Table of point defects in crystals that contain tin with their change in volume per atom, substitution energy and distance to the site's neighbours

The table below lists the change in volume per atom, substitution energy and distance to the site's neighbours of 15 point defects in crystals that contain tin, all calculated with SevenNet-l3i5 in SevenNet 0.13.0.

```
crystal	crystal structure	defect	change in volume (%)	substitution energy (eV)	mean distance to neighbours (Å)
Si3Sn3N8	P-6	Bi-doped, cell of 28 atoms	5.15	5.268	2.1632
GeSnO4	Cmmm	P-doped, cell of 24 atoms	6.50	5.119	2.2923
SnSiO4	Cmmm	Cl-doped, cell of 24 atoms	6.62	4.973	2.1717
CaSnO3	cubic perovskite	Sc-doped, cell of 40 atoms	-0.18	1.522	2.7658
SiGeSn2O8	Cmmm	In-doped, cell of 48 atoms	1.79	0.815	2.1392
Si3SnC4	P3m1	B-doped, cell of 32 atoms	0.33	0.595	2.0947
MgCu4Sn	F-43m	Bi-doped, cell of 24 atoms	1.40	0.494	3.0282
Si5SnC6	P3m1	In-doped, cell of 48 atoms	-0.09	0.458	2.1560
Ca2Sn	Pnma	Sr-doped, cell of 24 atoms	1.31	0.195	3.3003
Si3Sn	P3m1	Sb-doped, cell of 36 atoms	-0.06	0.130	2.5988
SiGe6Sn	P3m1	P-doped, cell of 32 atoms	0.06	0.058	2.4927
Ni4CuAuSn2	R-3m	Li-doped, cell of 32 atoms	0.68	-0.623	2.8518
SnC	rock salt	Li-doped, cell of 32 atoms	-1.19	-1.261	2.5267
Ba2SnO4	I4/mmm	Si-doped, cell of 35 atoms	-3.27	-1.820	1.8832
Ge2SnN4	Imma	O-doped, cell of 28 atoms	2.08	-1.987	2.1614
```

There's no clear trend linking the substitution energy to the distance to the site's neighbours among these crystals. Bi-doped Si3Sn3N8 and O-doped Ge2SnN4 have nearly the same distance to the site's neighbours (2.1632 Å and 2.1614 Å), but clearly different values of substitution energy: 5.268 eV and -1.987 eV. For the defect energies, the atoms are taken from or given to the pure elements, and the defects carry no charge.